The table lists Poisson's ratio and formation energy for 12 crystals that contain magnesium, calculated with MACE-MPA-0+D3(BJ) in MACE 0.3.16.

| crystal | structure | Poisson's ratio | formation energy (eV/atom) |
|---|---|---|---|
| Mg4ZrGeO8 | I-4 | 0.35 | −2.745 |
| Mg2BrCl3 | C2/m | 0.25 | −2.017 |
| Mg5Zn2O7 | C2/m | 0.24 | −2.550 |
| Mg2CdSeS2 | Cmc2_1 | 0.37 | −1.169 |
| MgCd3Se2S2 | Cmm2 | 0.38 | −0.807 |
| Mg4HfSiO8 | F-43m | 0.30 | −3.071 |
| Mg2Zn3Cd3O8 | Pm | 0.38 | −1.704 |
| Mg2SnSe3 | Immm | 0.29 | −0.982 |
| Mg2PbI6 | R3m | 0.27 | −1.239 |
| MgCd2Te2Se | Cm | 0.36 | −0.592 |
| Mg6SiGe2 | Immm | 0.24 | −0.231 |
| MgCd2HgTe4 | Cm | 0.36 | −0.396 |

Knowing the formation energy of a crystal in this set says little about its Poisson's ratio. Averaged over the 5 crystals that contain cadmium, the Poisson's ratio is 0.37, while the remaining crystals average 0.28.